## Films with (111) faces and their electron affinity and minimum direct gap

We calculated the electron affinity and minimum direct gap of 9 films with (111) faces. The method was PBE. The calculations ran in ABINIT.

| crystal | crystal structure | film | electron affinity (eV) | minimum direct gap (eV) |
|---|---|---|---|---|
| Rb2SnBr6(111) | Fm-3m | 6.4 Å | 4.7 | 1.68 |
| Cs2SnCl6(111) | Fm-3m | 12.4 Å | 4.2 | 2.70 |
| Si(111) | diamond | 12.6 Å, H-capped | 3.8 | 1.66 |
| SrH2(111) | fluorite | 13.5 Å | 2.6 | 2.86 |
| RbNaS(111) | – | 9 Å, Na at the surface | 2.5 | 1.84 |
| PbF2(111) | fluorite | 6.9 Å | 2.1 | 4.62 |
| RbKS(111) | – | 9 Å, K at the surface | 1.4 | 2.04 |
| SrF2(111) | – | 10 Å, F at the surface | 1.4 | 6.40 |
| Sr3H2F4(111) | – | 10 Å, H at the surface | 1.2 | 4.79 |

As a rule, a larger minimum direct gap goes with a smaller electron affinity in this table. Not every pair follows the trend. For Cs2SnCl6(111), the minimum direct gap is 2.70 eV and the electron affinity is 4.2 eV. For RbNaS(111), they are 1.84 eV and 2.5 eV. So Cs2SnCl6(111) has the larger minimum direct gap but the larger electron affinity. Split the table into two groups. The 3 crystals that contain fluorine have a mean electron affinity of 1.6 eV. The rest have a mean of 3.2 eV.